A table of minimum direct gaps for crystals that contain nitrogen

Using Quantum ESPRESSO with AM05, we calculated the minimum direct gaps of 12 crystals that contain nitrogen. The results are tabulated here. Prior to these calculations, the geometries were relaxed using PBEsol. Unlike the other columns, the mean atomic mass comes from the formula alone.

```
crystal,mean atomic mass (u),minimum direct gap (eV)
GaIn2Sb3N6 (Cm),62.39,0.8
Ga2InN3 (P-3m1),49.38,1.2
YScInN3 (Imm2),48.45,1.5
Sc3GaIn2N6 (Cm),43.19,1.7
Sc2InN3 (P-3m1),41.13,2.1
AlGa5N6 (P3m1),38.30,2.1
ScAlInN3 (P3m1),38.13,2.2
Mg2SiSnN4 (I-4),31.43,2.4
GaAlN2 (R-3m),31.18,2.5
ZnSiN2 (R3m),30.37,0.7
MgSiN2 (Pna2_1),20.10,4.5
Si3N4 (Fd-3m),20.04,3.3
```

We find the smallest minimum direct gap for ZnSiN2, 0.7 eV, and the largest for MgSiN2, 4.5 eV. In general, mean atomic mass falls as minimum direct gap rises in this set.

For Sc2InN3 and ZnSiN2, the trend is reversed: 2.1 eV against 0.7 eV in minimum direct gap, but 41.13 u against 30.37 u in mean atomic mass, so the mean atomic mass of Sc2InN3 is higher. On average, minimum direct gap is 1.6 eV for the 6 crystals that contain indium and 2.6 eV for the rest.